### Calculated density and volume per atom of crystals that contain tungsten

For this exercise I calculated the density and volume per atom of 9 crystals that contain tungsten with RPBE+D4, running VASP, and collected the results in the table below. I did not calculate the mean atomic mass. It comes directly from the chemical formula.

| crystal | structure | mean atomic mass (u) | density (g/cm³) | volume per atom (Å³) |
|---|---|---|---|---|
| WO3 | P4/nmm | 58.0 | 6.79 | 14.2 |
| WS2 | P6_3/mmc | 82.7 | 8.20 | 16.7 |
| WSi2 | I4/mmm | 80.0 | 10.13 | 13.1 |
| WGe | rock salt | 128.2 | 12.79 | 16.6 |
| AuW | zinc blende | 190.4 | 13.30 | 23.8 |
| WS | CsCl type | 108.0 | 13.67 | 13.1 |
| WC | Cmmm | 97.9 | 14.40 | 11.3 |
| WC | WC type | 97.9 | 15.80 | 10.3 |
| WC | rock salt | 97.9 | 15.88 | 10.2 |

A larger volume per atom tends to come with a lower density here, although the pattern is not strict. Compare AuW with WO3: with volume per atom values of 23.8 Å³ and 14.2 Å³, the volume per atom of AuW is larger. Its density, however, is higher, at 13.30 g/cm³ against 6.79 g/cm³. I find AuW denser than WO3, although AuW has the larger volume per atom. The explanation is the mean atomic mass, 190.4 u for AuW and 58.0 u for WO3. With density being mass over volume per atom, nothing else is needed. I find WS2 and WGe nearly matched in volume per atom (16.7 Å³, 16.6 Å³), while their density values (8.20 g/cm³, 12.79 g/cm³) are clearly different. Among the 3 crystals that contain carbon, the volume per atom averages 10.6 Å³. The remaining crystals average 16.2 Å³.